The following table contains longitudinal speed of sound, minimum optical phonon frequency and Debye temperature for 8 crystals of space group I4/mmm that contain platinum. The values were calculated with the unnamed plane-wave code at the PBEsol level.

```json
[
  {"crystal": "Ag3Pt", "longitudinal speed of sound (km/s)": 4.0, "min. optical phonon at Γ (cm⁻¹)": 116.4, "elastic Debye temperature (K)": 240.0},
  {"crystal": "CuPt8", "longitudinal speed of sound (km/s)": 4.4, "min. optical phonon at Γ (cm⁻¹)": 97.4, "elastic Debye temperature (K)": 280.4},
  {"crystal": "Cu2PtRh", "longitudinal speed of sound (km/s)": 4.8, "min. optical phonon at Γ (cm⁻¹)": 111.9, "elastic Debye temperature (K)": 313.4},
  {"crystal": "Fe2NiPt5", "longitudinal speed of sound (km/s)": 4.7, "min. optical phonon at Γ (cm⁻¹)": 60.9, "elastic Debye temperature (K)": 340.6},
  {"crystal": "Pt3Re", "longitudinal speed of sound (km/s)": 5.0, "min. optical phonon at Γ (cm⁻¹)": 119.8, "elastic Debye temperature (K)": 363.5},
  {"crystal": "Al4Pt", "longitudinal speed of sound (km/s)": 5.2, "min. optical phonon at Γ (cm⁻¹)": 73.0, "elastic Debye temperature (K)": 366.9},
  {"crystal": "NbAl5Pt2", "longitudinal speed of sound (km/s)": 5.3, "min. optical phonon at Γ (cm⁻¹)": 79.7, "elastic Debye temperature (K)": 378.0},
  {"crystal": "PtRhRu2", "longitudinal speed of sound (km/s)": 6.2, "min. optical phonon at Γ (cm⁻¹)": 164.8, "elastic Debye temperature (K)": 493.5}
]
```

Among the crystals listed, PtRhRu2 has the highest minimum optical phonon frequency, at 164.8 cm⁻¹, and Fe2NiPt5 the lowest, at 60.9 cm⁻¹. The longitudinal speed of sound and the minimum optical phonon frequency do not appear to be related in any clear way here.